Listed below are 6 crystals of space group Imm2 together with their formation energy, degree of spin polarisation near the Fermi level and maximum atomic spin moment. These quantities were computed with PBEsol, and the calculations were run in VASP 6.6.1.

| crystal | formation energy (eV/atom) | degree of spin polarisation (%) | max. spin moment of an atom (μB) |
|---|---|---|---|
| CoAg3 | 0.33 | 69.59 | 1.7 |
| Fe3CoNi3 | 0.01 | 59.77 | 2.5 |
| CoPt | −0.06 | 56.69 | 1.9 |
| FePt | −0.15 | 35.37 | 3.0 |
| SrRu2PbO6 | −1.48 | 15.88 | 1.1 |
| ZrNbCrN3 | −1.21 | 6.48 | 2.3 |

Of all the entries, CoAg3 shows the highest formation energy (0.33 eV/atom), while SrRu2PbO6 shows the lowest formation energy (−1.48 eV/atom). The degree of spin polarisation near the Fermi level and the formation energy vary largely in the same direction: a higher degree of spin polarisation near the Fermi level usually coincides with a higher formation energy. A counterexample is provided by SrRu2PbO6 and ZrNbCrN3. With a degree of spin polarisation near the Fermi level of 15.88 %, SrRu2PbO6 exceeds the 6.48 % of ZrNbCrN3 in this respect, yet its formation energy is lower: −1.48 eV/atom, as opposed to −1.21 eV/atom for ZrNbCrN3.